Calculations with MACE-MPA-0, carried out in MACE 0.3.16, yielded the surface energy and mean nearest-neighbour distance of the 12 films that contain phosphorus shown in the table.

| crystal | crystal structure | film | surface energy (J/m²) | mean nearest-neighbour distance (Å) |
|---|---|---|---|---|
| BiPO4(001) | Cmcm | 10.8 Å | 0.4 | 1.68 |
| InBPN(11-20) | P3m1 | 10.1 Å | 0.5 | 1.77 |
| AlGaPN(11-20) | P3m1 | 3.5 Å | 0.5 | 1.92 |
| Al2PN(11-20) | R3m | 8.6 Å | 0.6 | 1.99 |
| AlGa2P2N(11-20) | P3m1 | 5.5 Å | 0.7 | 2.12 |
| AgPS3(110) | C2/m | 22.6 Å | 0.0 | 2.15 |
| CuP2(001) | P2_1/c | 3.5 Å | 0.7 | 2.20 |
| NiP(010) | Pbca | 10.3 Å | 0.9 | 2.22 |
| LaCo2P2(101) | I4/mmm | 7.1 Å | 1.3 | 2.34 |
| Ga5As3P2(010) | Cm | 7.9 Å | 0.6 | 2.40 |
| MoP(11-20) | WC type | 4.8 Å | 2.3 | 2.42 |
| SrZn2P2(11-20) | P-3m1 | 6.1 Å | 0.7 | 2.54 |

As a rule, crystals whose mean nearest-neighbour distance is larger also have a higher surface energy. An exception is formed by SrZn2P2(11-20) and LaCo2P2(101): SrZn2P2(11-20) has the larger mean nearest-neighbour distance (2.54 Å against 2.34 Å), yet its surface energy is lower (0.7 J/m² against 1.3 J/m²). Although the mean nearest-neighbour distance is almost equal for Ga5As3P2(010) (2.40 Å) and MoP(11-20) (2.42 Å), the surface energy differs markedly, being 0.6 J/m² and 2.3 J/m² respectively.